Computed net spin moment per atom, volume per atom and formation energy for a set of crystals of four elements

The table lists the calculated net spin moment per atom, volume per atom and formation energy of 7 crystals of four elements. All values were obtained with vdW-DF-C09 in SIESTA 5.4.2.

| crystal | structure | net moment per atom (μB) | volume per atom (Å³) | formation energy (eV/atom) |
|---|---|---|---|---|
| NiGeP2Se6 | C2 | 0.2 | 22.9 | −0.10 |
| NiSnP2Se6 | C2 | 0.2 | 23.8 | −0.13 |
| ScFeBi2O6 | R-3 | 0.5 | 12.8 | −1.94 |
| Na4CuPdF8 | P-1 | 0.1 | 12.6 | −2.32 |
| NbV2IrO8 | C2/m | 0.1 | 10.4 | −2.41 |
| TiNbPb2O6 | P4/mmm | 0.0 | 12.8 | −2.47 |
| NbV2RuO8 | C2/m | 0.0 | 10.3 | −2.50 |

Of all entries, NiSnP2Se6 has the largest volume per atom (23.8 Å³) and NbV2RuO8 the smallest volume per atom (10.3 Å³). Across the table, the volume per atom mostly increases with the formation energy. The tendency does not hold for Na4CuPdF8 compared with TiNbPb2O6. Although the formation energy of Na4CuPdF8 is higher, at −2.32 eV/atom against −2.47 eV/atom, its volume per atom of 12.6 Å³ is smaller than the 12.8 Å³ of TiNbPb2O6. The 4 crystals that contain oxygen have a mean volume per atom of 11.6 Å³, the others a mean of 19.8 Å³.